Each of the 17 point defects in crystals that contain copper in this table has its maximum shift of a host atom and outward shift of the neighbours from a SevenNet-0 calculation run in SevenNet.

```
crystal    crystal structure                                                                         defect  max. shift of a host atom (Å)  mean outward shift of neighbours (Å)
ZnCuO2                  P3m1                            O vacancy (next to 1 Cu and 3 Zn), cell of 35 atoms                           0.39                                   0.4
CuBiSeO               P4/nmm                                            Bi-on-Cu antisite, cell of 32 atoms                           0.31                                   0.2
Mg3CuO4                Pm-3m                                                   Cu vacancy, cell of 31 atoms                           0.18                                   0.2
GaInCu2O4               C2/m                                                   In vacancy, cell of 31 atoms                           0.25                                   0.2
CuPdIr2B2                 Cc               Cu-on-B antisite (next to 1 Cu, 4 Ir and 2 Pd), cell of 24 atoms                           0.32                                   0.2
CaCuO2                P4/mmm                                                   Ca vacancy, cell of 31 atoms                           0.16                                   0.2
AlCu                    C2/m                              Al-on-Cu antisite (site 1 of 3), cell of 30 atoms                           0.14                                   0.1
Al5Cu3                  Pmm2                              Al-on-Cu antisite (site 1 of 2), cell of 32 atoms                           0.19                                   0.0
NiCu                  P4/nmm                                            Cu-on-Ni antisite, cell of 32 atoms                           0.02                                   0.0
CuRh2Se4              spinel                                            Rh-on-Cu antisite, cell of 28 atoms                           0.02                                   0.0
Cu                       fcc                                                   Cu vacancy, cell of 26 atoms                           0.02                                   0.0
Cu3Pd                 P4/mmm            Pd vacancy, −2% biaxial strain in the (001) plane, cell of 31 atoms                           0.12                                  -0.1
AlGaCu2O4              P-3m1  Al-on-Cu antisite, −1.2% biaxial strain in the (0001) plane, cell of 32 atoms                           0.07                                  -0.1
ZnNi2Cu              Heusler                                                   Ni vacancy, cell of 31 atoms                           0.10                                  -0.1
Ba2CuBrO2               R-3m                                                    O vacancy, cell of 23 atoms                           0.12                                  -0.1
Ba2CuO2F                R-3m                                                    O vacancy, cell of 41 atoms                           0.36                                  -0.2
CuS                 P6_3/mmc                                      S vacancy (5-fold site), cell of 35 atoms                           0.58                                  -0.5
```

Knowing the maximum shift of a host atom of a crystal here says little about its outward shift of the neighbours.